# Crystals of space group I4mm compared by density and volume per atom

I run LDA calculations in VASP 6.6.1 for 13 crystals of space group I4mm, and the table shows the resulting density and volume per atom.

| crystal | density (g/cm³) | volume per atom (Å³) |
|---|---|---|
| HfTaNbC3 | 12.08 | 11.19 |
| Fe2Co2Ni | 9.76 | 9.81 |
| LaIrGe3 | 9.42 | 19.36 |
| GaBiTeO2 | 8.66 | 16.82 |
| Ni6SbS2 | 7.91 | 12.56 |
| TiNiCu | 7.80 | 12.07 |
| SnPb4Te2S3 | 7.73 | 27.92 |
| BaSrRuO4 | 6.71 | 13.78 |
| SrNiGe3 | 6.64 | 18.21 |
| RbLi2PbSe4 | 5.64 | 22.91 |
| RbBaLi2Se4 | 4.74 | 24.18 |
| RbSrLi2Se4 | 4.56 | 22.89 |
| RbCaLi2Se4 | 4.32 | 21.85 |

Of all the crystals here, HfTaNbC3 comes out with the highest density (12.08 g/cm³), while RbCaLi2Se4 has the lowest (4.32 g/cm³). On the whole, the volume per atom falls as the density rises: where the density is higher, the volume per atom tends to be smaller. Compare SnPb4Te2S3 with RbCaLi2Se4. The density is 7.73 g/cm³ for SnPb4Te2S3 and 4.32 g/cm³ for RbCaLi2Se4. The volume per atom is 27.92 Å³ and 21.85 Å³. So SnPb4Te2S3 has the higher density and yet the larger volume per atom. The higher density of SnPb4Te2S3 comes from its heavier atoms. They average 129.9 u, while those of RbCaLi2Se4 average 56.9 u, and this more than makes up for the larger volume per atom of SnPb4Te2S3. Take RbCaLi2Se4 4.32 g/cm³, RbSrLi2Se4 4.56 g/cm³, RbBaLi2Se4 4.74 g/cm³: one element moves down its group, and each step raises the density. The crystals that contain selenium (4 of them) have a mean density of 4.81 g/cm³, the others one of 8.52 g/cm³. Calculations with LDA usually give slightly smaller volumes than measured, and the densities end up slightly too high.